# Shear modulus, elastic constant C11 and volume per atom across crystals that contain titanium

For 10 crystals that contain titanium, we calculated the shear modulus, elastic constant C11 and volume per atom with AM05 in VASP, and the results are gathered in the table below.

```
crystal           structure  shear modulus (GPa)  C11 (GPa)  volume per atom (Å³)
TiAs              rock salt                 67.7      310.8                  16.8
TiC               rock salt                189.8      564.8                   9.9
TiN               rock salt                198.7      644.5                   9.3
TiRu              CsCl type                119.1      453.0                  14.1
TiP               rock salt                 88.7      366.2                  14.9
Mg2ZrTiO6            P4/mmm                 78.2      278.3                  12.3
TiPdGe         half-Heusler                 55.1      193.0                  16.9
Sr2TiPbO6            P4/mmm                 81.3      286.0                  13.7
TiOs              CsCl type                144.2      501.4                  14.3
BaTiO3     cubic perovskite                114.1      306.6                  12.7
```

- Crystals with a higher elastic constant C11 mostly have a higher shear modulus as well, although this is a tendency rather than a strict rule.
- Compare TiAs with Sr2TiPbO6. Although the elastic constant C11 of TiAs (310.8 GPa) is higher than that of Sr2TiPbO6 (286.0 GPa), the shear modulus of TiAs (67.7 GPa) is lower than that of Sr2TiPbO6 (81.3 GPa).
- The series TiN 644.5 GPa, TiP 366.2 GPa, TiAs 310.8 GPa changes only one element, taken from successive rows of one group. The elastic constant C11 drops at every step.